**On the elastic constant C33, minimum direct gap and elastic constant C44 of crystals of space group I-42d**

The elastic constant C33, minimum direct gap and elastic constant C44 of 16 crystals of space group I-42d were calculated with PBEsol by means of Quantum ESPRESSO 7.5. The values are reported in the table below. No calculation enters the mean atomic mass, which is fixed by the formula of each crystal.

```
crystal  C33 (GPa)  minimum direct gap (eV)  mean atomic mass (u)  C44 (GPa)
B2CS        477.80                      1.2                  16.4      250.2
B2SeC       408.78                      0.6                  28.2      215.4
MgGeN2      176.03                      2.6                  31.2      134.7
GaBAs2      159.72                      0.9                  57.6       87.3
MgTiN2      183.50                      2.7                  25.0       86.5
Al2TeC      123.14                      0.6                  48.4       80.1
Al2AsP      117.92                      1.4                  40.0       55.5
GaCuTe2      79.60                      0.3                  97.1       35.3
Cd2GeO4     103.72                      1.0                  51.6       33.4
SiSe2        38.06                      2.3                  62.0       26.6
MgCdS2       73.44                      2.1                  50.2       26.4
LiGaSe2      52.69                      2.1                  58.7       26.3
MgCdSe2      62.17                      1.5                  73.7       21.7
MgCdTe2      49.55                      1.5                  98.0       17.6
KGaSe2       22.76                      1.7                  66.7       13.3
SnO2         12.33                      2.3                  50.2        4.4
```

As a rule, though not without exceptions, the crystals with the higher elastic constants C44 are also those with the higher elastic constants C33. Comparison of SiSe2 with MgCdSe2 shows a departure from this pattern. The elastic constant C44 of SiSe2 is higher (26.6 GPa compared with 21.7 GPa), whereas its elastic constant C33 is lower (38.06 GPa compared with 62.17 GPa).

Of the crystals listed, 3 contain boron. Their mean elastic constant C44 is 184.3 GPa, against 43.2 GPa for the others. The elastic constant C44 ranges from 4.4 GPa for SnO2 to 250.2 GPa for B2CS.